We calculate the band gaps of 12 crystals that contain tellurium with EV93 in VASP 6.6.1 and collect the values in the table below. The structures come from a prior relaxation with r2SCAN. The formula alone fixes the mean atomic mass, so it is not a calculated result.

```
crystal             band gap (eV)  mean atomic mass (u)
Cd4HgTe3Se2 (R3m)             0.5                   119
Bi2TeO6 (Cmce)                1.8                    71
Tl2TeS4 (I4/m)                1.2                    95
Zn2CdTe3 (P3m1)               1.4                   104
ZnCd4Te3Se2 (R3m)             0.9                   106
ZnCuAgSnTe4 (Ama2)            0.0                   108
CdCu2SnTe4 (P1)               0.0                   109
Mg2AlCuTe4 (I-42m)            1.9                    81
Ga2CuAgTe3Se (Pc)             0.0                    97
MgZnAlCuTe4 (I-4)             1.8                    86
In2TeS4 (I4/m)                1.9                    69
Zn2AlCuTe4 (I-42m)            1.6                    91
```

Crystals with a higher mean atomic mass mostly have a smaller band gap. Cd4HgTe3Se2 breaks the pattern relative to ZnCuAgSnTe4. Its mean atomic mass is higher (119 u against 108 u), and still its band gap is larger (0.5 eV against 0.0 eV).

ZnCd4Te3Se2 and Ga2CuAgTe3Se also break the tendency: ZnCd4Te3Se2 has the higher mean atomic mass (106 u against 97 u), yet its band gap is larger than that of Ga2CuAgTe3Se (0.9 eV against 0.0 eV). The 3 crystals that contain aluminium have a mean band gap of 1.8 eV, the others one of 0.9 eV. Such calculations leave open whether all these crystals can be made, and several of them exist only as calculated structures.